## Data set: crystals of three elements and their net spin moments per atom

Below are 7 crystals of three elements. Their net spin moments per atom were computed at the LDA level with Quantum ESPRESSO. The geometries used here come from an earlier relaxation with PBEsol. The calculations do not produce the mean atomic mass. That value is fixed by the composition of each crystal.

```
crystal    structure  net moment per atom (μB)  mean atomic mass (u)
V3MoO8          P2/m                     0.224                    31
ZnCuF4          Cmmm                     0.167                    34
NbVO4          I-4m2                     0.300                    35
MnGaCo2      Heusler                     1.022                    61
CoNi2Pd3        Amm2                     0.739                    83
Mn3Ni2Pt3       P4mm                     1.274                   108
Ni2PdPt2          Cm                     0.445                   123
```

The mean atomic mass and the net spin moment per atom go roughly hand in hand here. A higher mean atomic mass generally comes with a larger net spin moment per atom. An exception to the trend: Ni2PdPt2 has a higher mean atomic mass than MnGaCo2 (123 u against 61 u), but a smaller net spin moment per atom (0.445 μB against 1.022 μB). The mean net spin moment per atom depends on the group. It is 0.819 μB for the 3 crystals that contain nickel. It is 0.428 μB for those that do not. The net spin moment per atom ranges from 0.167 μB for ZnCuF4 to 1.274 μB for Mn3Ni2Pt3. So Mn3Ni2Pt3 has the largest value, and ZnCuF4 has the smallest.